For 10 point defects in crystals that contain gallium, distance to the site's neighbours, density of states near the Fermi level and change in volume per atom were calculated with LDA using VASP. The results are listed below.

| crystal | crystal structure | defect | mean distance to neighbours (Å) | DOS within 0.4 eV of the Fermi level (states/eV per atom) | change in volume (%) |
|---|---|---|---|---|---|
| Al2Ga2AsN3 | Cm | 25% Pb | 2.3505 | 0.151 | 5.3 |
| Ga2InSbAs2 | P3m1 | 12.5% Te | 2.7868 | 0.133 | 3.0 |
| Ga3SbAsP | P3m1 | Hg-doped, cell of 24 atoms | 2.6391 | 0.099 | 1.0 |
| BaMg14Ga | Amm2 | 1.79% Sn | 3.1911 | 0.478 | −0.1 |
| GaInSbAs | R3m | P-doped, +1.5% biaxial strain in the (0001) plane, cell of 28 atoms | 2.5155 | 0.119 | −0.3 |
| GaIn5As3N3 | P31m | Sb-doped, cell of 36 atoms | 2.6828 | 0.247 | 1.1 |
| LiGa2Ir | I4/mmm | 25% Pd, +1.5% biaxial strain in the (001) plane | 2.7830 | 0.358 | 0.5 |
| GaInBi2 | R3m | 12.5% Se | 2.7051 | 0.217 | −1.5 |
| Ga4AsN3 | P3m1 | Si-doped, cell of 32 atoms | 2.2913 | 0.103 | −1.1 |
| MnGaPt | P6_3/mmc | 25% Ti | 2.7903 | 0.625 | 1.4 |

Distance to the site's neighbours generally follows density of states near the Fermi level: crystals whose density of states near the Fermi level is higher mostly have a larger distance to the site's neighbours. Sb-doped GaIn5As3N3 and Ga2InSbAs2 with 12.5% Te do not fit this pattern. Density of states near the Fermi level is higher for Sb-doped GaIn5As3N3 (0.247 states/eV per atom against 0.133 states/eV per atom), while its distance to the site's neighbours is smaller (2.6828 Å against 2.7868 Å). The highest density of states near the Fermi level in the table belongs to MnGaPt with 25% Ti at 0.625 states/eV per atom, the lowest to Hg-doped Ga3SbAsP at 0.099 states/eV per atom.